Density of states near the Fermi level, band gap and lattice parameter a for a set of crystals of space group I-42m that contain selenium

For 8 crystals of space group I-42m that contain selenium, the density of states near the Fermi level, band gap and lattice parameter a were calculated with r2SCAN, using GPAW, and the results are collected in the following table. It should be kept in mind that the mean atomic mass is determined by the formula, not by the calculations.

| crystal | DOS within 0.2 eV of the Fermi level (states/eV per atom) | mean atomic mass (u) | band gap (eV) | a (Å) |
|---|---|---|---|---|
| Au3AsSe4 | 0.4 | 122.71 | 0.0 | 5.9160 |
| CoCu2PbSe4 | 0.3 | 88.64 | 0.0 | 5.7752 |
| ZnCu2PbSe4 | 0.3 | 89.44 | 0.0 | 5.7869 |
| Cu3AsSe4 | 0.3 | 72.68 | 0.0 | 5.5761 |
| Cu3SbSe4 | 0.2 | 78.54 | 0.0 | 5.6710 |
| CoCu2SnSe4 | 0.1 | 77.58 | 0.0 | 5.6692 |
| MnCu2SnSe4 | 0.0 | 77.08 | 0.0 | 5.7696 |
| AlGaIn2Se4 | 0.0 | 80.28 | 0.0 | 8.1341 |

AlGaIn2Se4 stands at the upper end of the range, with a lattice parameter a of 8.1341 Å, and Cu3AsSe4 at the lower end, with 5.5761 Å. As a rule, though with some exceptions, the crystals with a higher mean atomic mass are also those with a larger lattice parameter a. One departure concerns ZnCu2PbSe4 and AlGaIn2Se4. With a mean atomic mass of 89.44 u, ZnCu2PbSe4 exceeds AlGaIn2Se4 (80.28 u), while its lattice parameter a, at 5.7869 Å, is smaller than that of AlGaIn2Se4, at 8.1341 Å.

Whether all of these crystals can actually be made is not something calculations of this kind reveal, and several exist only on paper.